For 9 crystals that contain zinc, the refractive index at 193 nm and onset of strong absorption given below were obtained from r2SCAN (shifted to the HSE06 gap) calculations carried out in VASP. No calculation is needed for the mean atomic mass, which follows from the composition given by the formula.

```
crystal             refractive index at 193 nm  onset of absorption above 10 per μm (eV)  mean atomic mass (u)
ZnSiO3 (R3c)                               2.1                                      7.27                  28.3
ZnCdC2N4 (R-3m)                            2.2                                      5.22                  32.2
Ta2ZnO6 (P4_2/mnm)                         2.6                                      4.94                  58.1
MgZnGa2In2O8 (Pm)                          2.0                                      4.70                  41.9
Zn3Be2TeS4 (R3m)                           3.3                                      4.55                  47.0
Mg2Zn3TeS4 (R3m)                           2.9                                      4.20                  50.1
Zn3Cd2TeS4 (R3m)                           2.6                                      3.34                  67.7
ZnBeSi2As4 (I-42m)                         1.9                                      2.65                  53.8
ZnBeSn2As4 (I-42m)                         1.5                                      2.10                  76.4
```

A higher onset of strong absorption is, for most entries, accompanied by a lower mean atomic mass. The trend does not hold for Ta2ZnO6 and Zn3Be2TeS4. Although the onset of strong absorption of Ta2ZnO6, 4.94 eV, is higher than that of Zn3Be2TeS4, 4.55 eV, the mean atomic mass of Ta2ZnO6 (58.1 u) is higher than that of Zn3Be2TeS4 (47.0 u). The onset of strong absorption ranges from 2.10 eV for ZnBeSn2As4 to 7.27 eV for ZnSiO3.